Extinction coefficient at 589 nm, lattice parameter b, lattice parameter a and band gap of crystals of space group P2

Listed are 6 crystals of space group P2 with their extinction coefficient at 589 nm, lattice parameter b, lattice parameter a and band gap, as calculated with PBEsol in VASP 6.6.1.

| crystal | extinction coefficient at 589 nm | b (Å) | a (Å) | band gap (eV) |
|---|---|---|---|---|
| Ca2Ag3AuSi2S8 | 0.2 | 7.086 | 6.70 | 1.1 |
| TaNbAl2O8 | 0.0 | 5.450 | 4.53 | 3.3 |
| Y2TaNbO8 | 0.0 | 5.406 | 5.10 | 3.6 |
| ZnCdW2Se8 | 2.8 | 7.246 | 5.35 | 0.0 |
| Ca2AgAu3Si2S8 | 0.1 | 6.886 | 6.26 | 0.7 |
| TaNbIn2O8 | 0.0 | 5.803 | 4.85 | 3.4 |

Where the lattice parameter b is larger, the extinction coefficient at 589 nm is mostly higher as well. Separating the 3 crystals that contain niobium gives a mean extinction coefficient at 589 nm of 0.0 for them and 1.0 for the rest.